## Volume per atom and density of crystals that contain ruthenium

We list 11 crystals that contain ruthenium in the table below. Each row shows the volume per atom and density of one crystal. These values were computed with PBE in the unnamed code.

\begin{tabular}{lrrr}
\hline
crystal & structure & volume per atom (Å³) & density (g/cm³) \\
\hline
Li5Ru2 & P6/mmm & 18.7 & 3.01 \\
KRu & rock salt & 28.8 & 4.04 \\
Al3Ru & P6/mmm & 17.0 & 4.44 \\
Al3RuN & P4mm & 14.1 & 4.61 \\
RuS2 & CdI2 type & 17.6 & 5.20 \\
Al5Co3Ru2 & P4/mmm & 12.5 & 6.84 \\
Ru4Si3 & Im-3m & 13.7 & 8.44 \\
Fe2Ru & antifluorite & 13.8 & 8.52 \\
Ru2C & Pnnm & 11.5 & 10.31 \\
Ru3B & Pm-3n & 12.5 & 10.40 \\
RuOs2 & I4\_1/amd & 16.0 & 16.69 \\
\hline
\end{tabular}

Among these crystals, the volume per atom is largest for KRu (28.8 Å³). It is smallest for Ru2C (11.5 Å³). In most cases, the crystal with the larger volume per atom has the lower density.

Compare RuOs2 with Al5Co3Ru2. The volume per atom is larger for RuOs2 (16.0 Å³ against 12.5 Å³). The density is higher for RuOs2 (16.69 g/cm³ against 6.84 g/cm³). This runs against the tendency. RuOs2 is denser than Al5Co3Ru2, although its volume per atom is larger. The reason is the atomic mass. The mean atomic mass of RuOs2 is 161 u, against 51 u for Al5Co3Ru2. Since density is mean atomic mass over volume per atom, this explains the difference.